Computed volume per atom and electronic permittivity for crystals of three elements

Below are calculated values for 9 crystals of three elements. The table gives the volume per atom and electronic permittivity, computed with r2SCAN in the unnamed code.

\begin{tabular}{lrrr}
\hline
crystal & structure & volume per atom (Å³) & electronic relative permittivity \\
\hline
InHO2 & Pmn2\_1 & 10.04 & 3.849 \\
CsCaBr3 & P6\_3/mmc & 37.98 & 2.775 \\
HfRhSb & half-Heusler & 20.50 & 14.600 \\
ZrZnN2 & P3m1 & 12.28 & 7.944 \\
Zn2BeTe3 & Imm2 & 26.47 & 7.524 \\
Na3SbSe4 & I-43m & 26.34 & 5.276 \\
Na5LiC6 & Imm2 & 16.69 & 2.586 \\
Hf3PbO8 & Immm & 12.93 & 4.768 \\
AlHO2 & Pmn2\_1 & 7.05 & 3.009 \\
\hline
\end{tabular}

Across these crystals, the volume per atom says little about the electronic permittivity.